This table covers 6 crystals of space group Cmmm. It shows maximum zone-centre phonon frequency without LO shift, Young's modulus, Poisson's ratio and effective electron mass. These were computed with PBE, using GPAW.

| crystal | max. phonon at Γ, no LO shift (cm⁻¹) | Young's modulus (GPa) | Poisson's ratio | electron mass (mₑ) |
|---|---|---|---|---|
| SiGeO4 | 862 | 396.47 | 0.233 | 0.31 |
| HfSiO4 | 831 | 337.38 | 0.279 | 0.51 |
| HfGeO4 | 783 | 285.81 | 0.278 | 0.32 |
| Zr3GeO8 | 758 | 255.51 | 0.285 | 0.69 |
| GeSnO4 | 756 | 260.77 | 0.277 | 0.17 |
| MgMnF4 | 473 | 92.76 | 0.328 | 0.52 |

Zr3GeO8 has the largest effective electron mass, at 0.69 mₑ. GeSnO4 has the smallest, at 0.17 mₑ. Crystals with a higher Poisson's ratio mostly have a larger effective electron mass as well. GeSnO4 and SiGeO4 are one exception. The Poisson's ratio of GeSnO4 is higher (0.277 against 0.233). But its effective electron mass is smaller (0.17 mₑ against 0.31 mₑ).